For 7 crystals that contain germanium we calculated the densities of states near the Fermi level with RPBE, using Elk, and collected the results in the table below. The atomic positions and cell shapes were taken from a prior relaxation with PBEsol. Keep in mind that the mean atomic mass is fixed by the formula alone and is not a calculated result.

```
crystal	structure	mean atomic mass (u)	DOS within 0.2 eV of the Fermi level (states/eV per atom)
TiTaGe2	P4/mmm	93.5	0.58
BaAlGe	P-6m2	79.0	0.53
TiMoGe4	P4/mmm	72.4	0.38
CuAuGe2	P-3m1	101.4	0.33
NbMoGe4	P4/mmm	79.9	0.31
WMoGe4	P4/mmm	95.1	0.25
LiLaZn4Ge4	P4mm	69.8	0.19
```

Sorting by mean atomic mass does not put the crystals in any recognisable order of density of states near the Fermi level. A nearly equal mean atomic mass does not mean a similar density of states near the Fermi level. BaAlGe has 79.0 u and 0.53 states/eV per atom, NbMoGe4 has 79.9 u and 0.31 states/eV per atom.